This table gives calculated values of the density of states near the Fermi level and mean nearest-neighbour distance for 16 crystals that contain platinum. The calculations used PBEsol and were carried out in the unnamed code.

| crystal | DOS within 0.2 eV of the Fermi level (states/eV per atom) | mean nearest-neighbour distance (Å) |
|---|---|---|
| GdInPt4 (F-43m) | 0.569 | 2.819 |
| AgPt7 (Fm-3m) | 1.315 | 2.777 |
| CrPt3 (Cu3Au type) | 1.181 | 2.730 |
| Fe2NiPt5 (I4/mmm) | 1.054 | 2.687 |
| PtRu3 (Cu3Au type) | 0.992 | 2.686 |
| Cu2PtRh (I-4m2) | 1.287 | 2.637 |
| AlPt (R-3m) | 0.265 | 2.622 |
| CuPt2 (CdI2 type) | 0.986 | 2.616 |
| Cu3AgPt2 (P3m1) | 0.360 | 2.592 |
| Hf3PtSi4 (Pm) | 0.342 | 2.577 |
| Al4CuPt (I422) | 0.383 | 2.560 |
| Al4CuPt (R-3m) | 0.345 | 2.495 |
| FeCo3Ni3Pt (P-4m2) | 1.015 | 2.474 |
| Ni2PdPtSi2Ge2 (Pm) | 0.350 | 2.351 |
| CoPtSiGe (P2_1/m) | 0.209 | 2.341 |
| CoPtSi2 (Pmn2_1) | 0.203 | 2.318 |

Among the crystals in the table, GdInPt4 has the largest mean nearest-neighbour distance, at 2.819 Å, and CoPtSi2 has the smallest mean nearest-neighbour distance, at 2.318 Å. The mean nearest-neighbour distance and the density of states near the Fermi level vary largely in the same direction: a larger mean nearest-neighbour distance usually coincides with a higher density of states near the Fermi level. A counterexample is provided by AlPt and FeCo3Ni3Pt. With a mean nearest-neighbour distance of 2.622 Å, AlPt exceeds the 2.474 Å of FeCo3Ni3Pt in this respect, yet its density of states near the Fermi level is lower: 0.265 states/eV per atom, as opposed to 1.015 states/eV per atom for FeCo3Ni3Pt. A further exception is found for GdInPt4 and Cu2PtRh: GdInPt4 has the larger mean nearest-neighbour distance of the two (2.819 Å against 2.637 Å), yet its density of states near the Fermi level of 0.569 states/eV per atom is lower than that of Cu2PtRh (1.287 states/eV per atom). The crystals AlPt and CuPt2 are almost equal in mean nearest-neighbour distance (2.622 Å and 2.616 Å) but distinctly different in density of states near the Fermi level (0.265 states/eV per atom and 0.986 states/eV per atom).